**Computed density, formation energy, effective hole mass and mean nearest-neighbour distance for crystals that contain phosphorus**

The table below lists the density, formation energy, effective hole mass and mean nearest-neighbour distance of 10 crystals that contain phosphorus, calculated with HSE06 in VASP 6.6.1.

```
crystal,density (g/cm³),formation energy (eV/atom),hole mass (mₑ),mean nearest-neighbour distance (Å)
Ba4BiPS (I4mm),4.686,-1.26,0.684,3.100
Ba2Ca2BiPS (I4mm),4.410,-1.39,0.299,2.969
CsMg4As2P (P4/mmm),3.240,-0.77,0.945,2.782
In4GeP2Te (I-42m),5.170,-0.24,0.110,2.628
Al4Sb2AsP (Cm),3.766,-0.44,0.250,2.470
ZnGeSbP (I2_12_12_1),5.012,-0.10,0.138,2.451
Al2Ga4As3P3 (P3m1),4.167,-0.53,0.273,2.396
ZnSiP2 (I-42d),3.387,-0.38,0.306,2.283
Cu3P (ReO3 type),4.322,0.07,0.728,2.200
In2BP3 (Imm2),4.601,-0.14,0.217,2.180
```

At 0.07 eV/atom, Cu3P has the highest formation energy in the table, and Ba2Ca2BiPS, at −1.39 eV/atom, has the lowest. Across the table, the mean nearest-neighbour distance is usually smaller where the formation energy is higher. The tendency does not hold for In4GeP2Te and Al2Ga4As3P3: In4GeP2Te has the higher formation energy of the two, −0.24 eV/atom against −0.53 eV/atom, but its mean nearest-neighbour distance, 2.628 Å, is larger than that of Al2Ga4As3P3, 2.396 Å.